# Crystals of space group P3m1 and their mean nearest-neighbour distance and density

We calculated the mean nearest-neighbour distance and density of 9 crystals of space group P3m1 with RPBE. The runs were done in GPAW. The table shows the results. Note on the mean atomic mass: it is taken from the formula. It was not calculated.

| crystal | mean atomic mass (u) | mean nearest-neighbour distance (Å) | density (g/cm³) |
|---|---|---|---|
| Ga2SbAs | 84.03 | 2.58 | 5.02 |
| Pb2SbBr | 154.02 | 3.14 | 6.09 |
| LaYO3 | 55.16 | 2.35 | 5.84 |
| InAlN2 | 42.45 | 1.98 | 5.21 |
| AlGa2SbP2 | 58.36 | 2.46 | 3.96 |
| MgSiN2 | 20.10 | 1.81 | 2.93 |
| SiC3 | 16.03 | 1.66 | 3.19 |
| MgGeN2 | 31.24 | 1.91 | 4.09 |
| InBAs2 | 68.87 | 2.27 | 5.28 |

The mean atomic mass and the density tend to rise together. A higher mean atomic mass mostly goes with a higher density. Compare Ga2SbAs and LaYO3. Ga2SbAs has a higher mean atomic mass, 84.03 u against 55.16 u. Yet its density is lower, 5.02 g/cm³ against 5.84 g/cm³. Density is mean atomic mass divided by volume per atom. Ga2SbAs has heavier atoms than LaYO3. But its volume per atom is 27.781 Å³, against 15.675 Å³. So Ga2SbAs is the less dense one. The density ranges from 2.93 g/cm³ for MgSiN2 to 6.09 g/cm³ for Pb2SbBr.